We calculated the density of states near the Fermi level, density and band gap for 11 crystals that contain lead with PBEsol in Quantum ESPRESSO 7.5. The results are given in the table.

| crystal | structure | DOS within 0.2 eV of the Fermi level (states/eV per atom) | density (g/cm³) | band gap (eV) |
|---|---|---|---|---|
| AuRhPb4 | I422 | 0.5 | 13.4 | 0.00 |
| RhPbBi | Ima2 | 0.6 | 12.9 | 0.00 |
| TaPb2BiO6 | P4/mmm | 0.2 | 10.0 | 0.00 |
| Mg2PtPb | P6_3/mmc | 0.2 | 9.2 | 0.00 |
| NbFePb2O6 | P4/mmm | 0.3 | 8.8 | 0.00 |
| LiPb | CsCl type | 0.3 | 8.2 | 0.00 |
| SrPb | Cmcm | 0.4 | 6.9 | 0.00 |
| Li2CdPb | F-43m | 0.2 | 6.9 | 0.00 |
| Ge3Pb | P-4m2 | 0.1 | 6.5 | 0.00 |
| VPbS3 | cubic perovskite | 0.7 | 6.1 | 0.00 |
| AlPbP | P3m1 | 0.4 | 5.8 | 0.00 |

In this table, the density and the density of states near the Fermi level showed no clear relation to each other. Reading down the column, we found the highest density for AuRhPb4 (13.4 g/cm³) and the lowest density for AlPbP (5.8 g/cm³).